Films that contain iron: surface energy and maximum atomic spin moment

The table below lists the surface energy and maximum atomic spin moment of 11 films that contain iron, all calculated with PBEsol in VASP 6.6.1.

```
crystal        crystal structure   film  surface energy (J/m²)  max. spin moment of an atom (μB)
FeCo2Pt(110)                Pmmm  6.3 Å                    2.2                              2.85
FeSn2(101)                I4/mcm  4.1 Å                    1.0                              2.21
MnFePdSi(110)              F-43m  4.1 Å                    1.8                              3.56
Fe2B(100)                 I4/mcm  5.0 Å                    3.7                              2.47
Be2Fe(10-10)            P6_3/mmc  3.6 Å                    3.2                              2.24
Fe3NiB2(110)                Fmm2  7.2 Å                    2.9                              2.64
Fe2Ni(001)                  Cmcm  5.1 Å                    2.7                              2.89
Fe3Pt(111)            Cu3Au type  8.5 Å                    2.2                              2.78
FeNi3B2(110)                Fmm2  7.2 Å                    2.8                              2.52
FeSb2(001)                  Pnnm  4.7 Å                    1.0                              1.93
InFeCo2(110)             Heusler  4.2 Å                    1.7                              2.64
```

In this table, the maximum atomic spin moment and the surface energy show no clear relation to each other. Of all the crystals in the table, MnFePdSi(110) has the largest maximum atomic spin moment, 3.56 μB, and FeSb2(001) the smallest, 1.93 μB.